### Computed minimum direct gap and mean nearest-neighbour distance for crystals of three elements

The table lists the minimum direct gap and mean nearest-neighbour distance of 15 crystals of three elements, calculated with rev-vdW-DF2 in Quantum ESPRESSO.

\begin{tabular}{lrrr}
\hline
crystal & structure & minimum direct gap (eV) & mean nearest-neighbour distance (Å) \\
\hline
Pb8Se7S & Pmmm & 0.330 & 3.0544 \\
InBi3S6 & R3m & 0.725 & 2.7430 \\
W3MoS8 & Imm2 & 1.524 & 2.4149 \\
SnPbSe2 & P4mm & 0.528 & 2.9181 \\
ZnGeCl6 & C2 & 2.223 & 2.3460 \\
InPS4 & I222 & 1.988 & 2.1549 \\
ZrSeS2 & Pm & 0.852 & 2.4101 \\
CdGe2I6 & P-3m1 & 2.056 & 3.0159 \\
KCdF3 & cubic perovskite & 4.614 & 2.3935 \\
Hf2TiS6 & C2/m & 0.408 & 2.4829 \\
GeSnS2 & P4mm & 0.542 & 2.6079 \\
Sn2TeSe & P2\_1/m & 0.482 & 2.8618 \\
CaPbF4 & P4/nmm & 4.258 & 2.2864 \\
Ge7SnSe8 & Cm & 0.874 & 2.5902 \\
NbAlTe4 & I222 & 0.596 & 2.6432 \\
\hline
\end{tabular}

Crystals with a larger minimum direct gap tend to have a smaller mean nearest-neighbour distance. CdGe2I6 runs against this trend: its minimum direct gap is larger than that of Hf2TiS6 (2.056 eV against 0.408 eV), yet its mean nearest-neighbour distance is larger (3.0159 Å against 2.4829 Å). Of all entries, Pb8Se7S has the largest mean nearest-neighbour distance, at 3.0544 Å, and InPS4 the smallest mean nearest-neighbour distance, at 2.1549 Å.